Defect formation energy, outward shift of the neighbours and maximum shift of a host atom of gallium vacancies

We consider 15 gallium vacancies. Their defect formation energy, outward shift of the neighbours and maximum shift of a host atom were calculated at the SevenNet-l3i5 level with SevenNet and are listed in the table.

```
crystal      crystal structure                                               defect  defect formation energy (eV)  mean outward shift of neighbours (Å)  max. shift of a host atom (Å)
Al3Ga2As5                  R3m           Ga vacancy (site 1 of 2), cell of 29 atoms                           2.3                                 −0.25                          0.258
GaSe                         –                  Ga vacancy, sheet, cell of 35 atoms                           1.0                                 −0.64                          1.201
Ga3SbAs2                    Cm           Ga vacancy (site 1 of 6), cell of 35 atoms                           1.9                                 −0.20                          0.235
Al3Ga2As2P3                 Cm  Ga vacancy (next to 2 As and 2 P), cell of 29 atoms                           2.7                                 −0.25                          0.315
Ga3AlAs4                    Cm           Ga vacancy (site 1 of 3), cell of 31 atoms                           2.2                                 −0.27                          0.290
AlGaIn2N4                   Pm                         Ga vacancy, cell of 31 atoms                           6.7                                  0.32                          0.420
AlGa2P3                   P3m1           Ga vacancy (site 2 of 2), cell of 23 atoms                           3.3                                 −0.20                          0.207
Al2GaSb3                  P3m1                         Ga vacancy, cell of 23 atoms                           1.1                                 −0.22                          0.228
GaP                zinc blende                         Ga vacancy, cell of 31 atoms                           3.0                                 −0.15                          0.153
AlGa3O6                     Cm           Ga vacancy (site 1 of 3), cell of 29 atoms                           9.1                                  0.20                          0.422
Ga3InO6                     R3           Ga vacancy (site 2 of 3), cell of 39 atoms                           8.4                                  0.17                          0.202
Al3Ga2Sb4As                R3m          Ga vacancy (next to 4 Sb), cell of 29 atoms                           1.2                                 −0.27                          0.293
AlGaO3                      Cm           Ga vacancy (4-fold site), cell of 29 atoms                           8.9                                  0.04                          0.149
Al2Ga3As5                  R3m           Ga vacancy (site 2 of 3), cell of 39 atoms                           2.1                                 −0.26                          0.281
Al3Ga2InN6                P3m1           Ga vacancy (site 1 of 2), cell of 35 atoms                           6.8                                  0.31                          0.340
```

The outward shift of the neighbours and the defect formation energy broadly rise together: a larger outward shift of the neighbours usually goes with a higher defect formation energy. The Ga vacancy in Al2GaSb3 runs against this trend. Its outward shift of the neighbours is larger than that of the Ga vacancy in Ga3AlAs4 (−0.22 Å against −0.27 Å), yet its defect formation energy is lower (1.1 eV against 2.2 eV). The 3 crystals that contain indium have a mean outward shift of the neighbours of 0.27 Å, the others one of −0.21 Å.

All defects considered here are neutral. Their energies refer to atoms exchanged with the pure elements.